The table lists the band gap and density of 17 crystals of space group Cmmm, calculated with PBE in Quantum ESPRESSO. With PBE, calculated band gaps usually came out smaller than measured values.

| crystal | band gap (eV) | density (g/cm³) |
|---|---|---|
| MnMoO4 | 0.00 | 5.5 |
| Mg5ZnSe6 | 0.62 | 4.4 |
| HfSnS4 | 0.00 | 5.0 |
| NbW2 | 0.00 | 15.3 |
| NbBiO4 | 1.49 | 7.0 |
| YGa3N4 | 0.00 | 6.6 |
| YScInN3 | 0.44 | 6.1 |
| LaTaO4 | 2.44 | 7.1 |
| BaS2 | 1.31 | 3.6 |
| TaAsO4 | 1.08 | 7.1 |
| MgZnBr4 | 2.14 | 4.1 |
| TaNb3P4 | 0.00 | 7.4 |
| Al3Ni | 0.00 | 4.1 |
| BaCa2Ti3O9 | 1.81 | 4.6 |
| TaNb2VO8 | 0.00 | 6.5 |
| La2ScAl3O9 | 2.18 | 5.7 |
| ZrTi3O8 | 1.95 | 4.5 |

Of the entries, 8 contain oxygen. Their mean band gap was 1.37 eV, compared with 0.50 eV for the others. No clear relation between density and band gap was seen in this table.